**Maximum atomic spin moment and formation energy of crystals of space group R-3m that contain oxygen**

Here are 9 crystals of space group R-3m that contain oxygen. The columns show maximum atomic spin moment and formation energy. These are calculated values. The method is PBEsol, and the program is Quantum ESPRESSO 7.5. One column is not computed: the mean atomic mass. It is taken from the formula.

| crystal | mean atomic mass (u) | max. spin moment of an atom (μB) | formation energy (eV/atom) |
|---|---|---|---|
| Li2VMn3O8 | 26 | 2.236 | -2.03 |
| LiCuO2 | 26 | 0.927 | -1.08 |
| Li2Cr3SeO8 | 27 | 2.232 | -1.80 |
| Li3Ni3AgO8 | 29 | 0.569 | -0.99 |
| Li2Cr3TeO8 | 30 | 2.281 | -1.83 |
| MnO | 35 | 3.977 | -1.28 |
| Li3PdRu3O8 | 37 | 0.702 | -1.12 |
| ZnNi3O4 | 38 | 1.280 | -0.81 |
| BaMnO3 | 48 | 2.380 | -2.36 |

MnO has the largest maximum atomic spin moment in the table, at 3.977 μB. Li3Ni3AgO8 has the smallest, at 0.569 μB. The maximum atomic spin moment tends to go against the formation energy. Crystals whose formation energy is higher mostly have a maximum atomic spin moment that is smaller.

An exception is MnO compared with Li2VMn3O8. Its formation energy is higher: -1.28 eV/atom versus -2.03 eV/atom. Its maximum atomic spin moment is larger: 3.977 μB versus 2.236 μB. ZnNi3O4 and Li3PdRu3O8 break the tendency too. ZnNi3O4 has the higher formation energy, with -0.81 eV/atom against -1.12 eV/atom. Yet its maximum atomic spin moment is larger. It is 1.280 μB, against 0.702 μB for Li3PdRu3O8. Consider the crystals that contain manganese. There are 3 of them. On average their maximum atomic spin moment is 2.864 μB, against 1.332 μB for the others. Calculations like these leave one question open. Can each crystal actually be made? They do not say, and some crystals here are only predicted.